**Net spin moments per atom calculated for crystals that contain tin**

The values in the table were obtained from optB88-vdW calculations in SIESTA and cover the net spin moments per atom of 8 crystals that contain tin. Structural relaxation had been carried out earlier with r2SCAN, and the relaxed structures were used as given. The mean atomic mass in the table was not a result of the calculations but followed from the formula of each crystal.

\begin{tabular}{lrr}
\hline
crystal & net moment per atom (μB) & mean atomic mass (u) \\
\hline
Fe2CoSn (F-43m) & 1.36 & 72.33 \\
Fe2PtSn (F-43m) & 1.36 & 106.37 \\
Fe2IrSn (F-43m) & 1.32 & 105.66 \\
Fe2RuSn (F-43m) & 1.30 & 82.87 \\
Fe2NiSn (F-43m) & 1.29 & 72.27 \\
BaFe2SnO6 (P4/mmm) & 0.67 & 46.37 \\
NaFeSn2O6 (C2/c) & 0.50 & 41.22 \\
MnTl4SnF12 (R-3m) & 0.17 & 67.73 \\
\hline
\end{tabular}

Crystals with a larger net spin moment per atom mostly had a higher mean atomic mass as well. Against this tendency, Fe2CoSn had a larger net spin moment per atom than Fe2IrSn (1.36 μB against 1.32 μB) but a mean atomic mass that was lower (72.33 u against 105.66 u). We did not determine whether every crystal in the list can be made. Some of them exist only on paper, and calculations of this kind do not decide the question.